### Calculated surface energy, minimum direct gap and ionisation energy for films that contain tellurium

Calculations with r2SCAN in GPAW 26.7.0 supplied the surface energy, minimum direct gap and ionisation energy shown for the 10 films that contain tellurium in this table.

```
crystal	crystal structure	film	surface energy (J/m²)	minimum direct gap (eV)	ionisation energy (eV)
SnPbTeS(100)	Pmmn	8.7 Å	0.2	0.69	4.304
Pb4Te3S(100)	C2/m	7.3 Å	0.6	0.55	5.184
Zn2HgTe3(11-20)	P3m1	8.8 Å	0.2	1.65	5.371
HgCdTe2(11-20)	R3m	4.7 Å	0.2	1.93	5.418
Tl2CdGeTe4(100)	I-42m	12.5 Å	0.2	1.06	5.519
GaTlTe2(100)	I4/mcm	12.5 Å	0.2	1.01	5.600
Cd3Te2Se(010)	Imm2	20.2 Å	0.3	1.31	5.606
ZnCdTe2(100)	Pmn2_1	6.8 Å	0.3	2.39	5.705
Cs2TeI6(111)	Fm-3m	20.1 Å	0.1	1.70	5.976
Rb2TeCl6(111)	Fm-3m	6.1 Å	0.1	3.19	6.297
```

There is a broad tendency for the ionisation energy to follow the minimum direct gap, so that a larger minimum direct gap mostly comes with a higher ionisation energy. Not every pair follows it, however. For Zn2HgTe3(11-20) the minimum direct gap is 1.65 eV and for GaTlTe2(100) it is 1.01 eV, so Zn2HgTe3(11-20) has the larger minimum direct gap, but its ionisation energy of 5.371 eV is lower than the 5.600 eV found for GaTlTe2(100). HgCdTe2(11-20) is also an exception when set beside Cd3Te2Se(010), because its minimum direct gap of 1.93 eV is larger than the 1.31 eV of Cd3Te2Se(010) while its ionisation energy of 5.418 eV is lower than the 5.606 eV of Cd3Te2Se(010).